**Calculated change in volume per atom, substitution energy and distance to the site's neighbours for point defects in crystals that contain tantalum**

For each of 14 point defects in crystals that contain tantalum, the change in volume per atom, substitution energy and distance to the site's neighbours were calculated with SevenNet-l3i5, using SevenNet, and are entered in the table.

\begin{tabular}{lrrrrr}
\hline
crystal & crystal structure & defect & change in volume (\%) & substitution energy (eV) & mean distance to neighbours (Å) \\
\hline
TaAl3 & I4/mmm & Hg-doped, cell of 36 atoms & 1.140 & 1.44 & 2.905 \\
Ta15W & Pm-3m & V-doped, cell of 32 atoms & -0.731 & 0.41 & 2.811 \\
TiTaRu2 & P4/mmm & Zr-doped, cell of 32 atoms & 1.577 & 0.77 & 2.767 \\
TaBe2 & cubic Laves & Cu-doped, cell of 24 atoms & -2.215 & -0.07 & 2.741 \\
Ba2LaTaO6 & R-3 & S-doped, cell of 30 atoms & 3.256 & 2.72 & 2.528 \\
TaCo6W & P4/mmm & Fe-doped, cell of 32 atoms & -0.822 & -0.30 & 2.505 \\
ScTaB4 & Pmmm & Hf-doped, cell of 24 atoms & -0.009 & -0.14 & 2.488 \\
TaC & rock salt & Cl-doped, cell of 32 atoms & 2.014 & 2.63 & 2.448 \\
TaN & NiAs type & P-doped, cell of 36 atoms & 2.375 & 1.70 & 2.393 \\
YTaC2 & R-3m & N-doped, cell of 28 atoms & -0.308 & -1.85 & 2.387 \\
Hf3TaC2N2 & R-3m & Ti-doped, cell of 32 atoms & -0.966 & 0.26 & 2.253 \\
TaVC2 & R-3m & Mo-doped, cell of 28 atoms & -0.203 & 1.35 & 2.209 \\
TaNbC & P3m1 & Mo-doped, cell of 27 atoms & -0.012 & 0.77 & 2.168 \\
ScTaPb2O6 & Amm2 & Sb-doped, cell of 30 atoms & -0.117 & 0.66 & 2.059 \\
\hline
\end{tabular}

Where the substitution energy is higher, the change in volume per atom tends to be larger as well. Against the trend, V-doped Ta15W has a change in volume per atom of −0.731 %, smaller than the −0.009 % of Hf-doped ScTaB4, even though its substitution energy of 0.41 eV is higher than the −0.14 eV of Hf-doped ScTaB4. Of all entries, S-doped Ba2LaTaO6 shows the highest substitution energy (2.72 eV) and N-doped YTaC2 the lowest (−1.85 eV).